Computed values of Young's modulus and mean nearest-neighbour distance for crystals of space group P4/mmm

Calculations with PBE, run in VASP, provide the Young's modulus and mean nearest-neighbour distance of the 9 crystals of space group P4/mmm listed below.

```
crystal     Young's modulus (GPa)  mean nearest-neighbour distance (Å)
SnPbTe2                     63.61                                3.244
Ba2CaPbO                    61.02                                2.852
LiInSe                      30.82                                2.689
Al2CuRh                    171.19                                2.596
MgCdO2                     168.70                                2.290
Ba2Sn3PbO9                 210.48                                2.248
Ba2TiNbO6                  249.58                                2.198
NaAgO                       71.84                                2.187
Sr2TiPbO6                  190.95                                2.164
```

Of all the entries, SnPbTe2 shows the largest mean nearest-neighbour distance (3.244 Å) and Sr2TiPbO6 the smallest (2.164 Å). A higher Young's modulus is usually accompanied by a smaller mean nearest-neighbour distance in this table. An exception is SnPbTe2 compared with LiInSe. Its Young's modulus is higher: 63.61 GPa versus 30.82 GPa. Its mean nearest-neighbour distance is larger: 3.244 Å versus 2.689 Å. A further counterexample is provided by Al2CuRh and NaAgO. Although the Young's modulus of Al2CuRh is higher (171.19 GPa against 71.84 GPa), its mean nearest-neighbour distance is larger, at 2.596 Å as opposed to 2.187 Å for NaAgO.